Each of the 13 crystals with the rock-salt structure in the table was calculated with LDA in CP2K, and the table gives the resulting Young's modulus, elastic constant C12, mean nearest-neighbour distance and transverse speed of sound.

```
crystal  Young's modulus (GPa)  C12 (GPa)  mean nearest-neighbour distance (Å)  transverse speed of sound (km/s)
SnO                       75.7      80.28                               2.5018                             1.955
LaSb                      86.6      14.77                               3.2067                             2.281
SiGe                      87.5      44.25                               2.5718                             2.573
InC                      178.7      98.46                               2.3677                             2.937
LaN                      192.1      84.82                               2.6202                             3.279
InN                      276.1     130.81                               2.3146                             3.568
GeC                      293.1     142.57                               2.1442                             4.055
YN                       325.1      85.40                               2.4083                             4.708
ScN                      409.8     107.94                               2.2155                             6.184
ZrN                      427.6     117.37                               2.2609                             4.781
ZrC                      436.0     115.12                               2.3171                             5.105
VN                       473.5     177.65                               2.0225                             5.320
VC                       593.1     149.85                               2.0451                             6.314
```

There is a general tendency for a higher elastic constant C12 to go with a smaller mean nearest-neighbour distance. A departure from this pattern is seen for InN and ScN. Their elastic constants C12 are 130.81 GPa and 107.94 GPa, so InN has the higher elastic constant C12, but the mean nearest-neighbour distances are 2.3146 Å and 2.2155 Å, so the mean nearest-neighbour distance of InN is larger.